Below are 6 crystals of three elements. Their formation energy, mean nearest-neighbour distance and band gap were computed at the revTPSS level with VASP.

```
crystal               formation energy (eV/atom)  mean nearest-neighbour distance (Å)  band gap (eV)
K4CdP2 (R-3m)                             -0.345                               2.9350          0.976
Zr3Ti2Si3 (P6_3/mcm)                      -0.964                               2.6935          0.000
VGe2Sb (R3m)                               0.136                               2.5746          0.000
BeGeAs2 (R3m)                             -0.122                               2.3083          0.000
Mg3CdO4 (Pm-3m)                           -2.228                               2.2091          1.062
HfSiO4 (P6_3mc)                           -3.043                               1.6813          5.195
```

A tendency appears when we sort by the formation energy. As the formation energy becomes higher, the band gap mostly becomes smaller. An example against the trend is K4CdP2 compared with Zr3Ti2Si3. With -0.345 eV/atom against -0.964 eV/atom, K4CdP2 has the higher formation energy. Its band gap, however, is larger: 0.976 eV against 0.000 eV.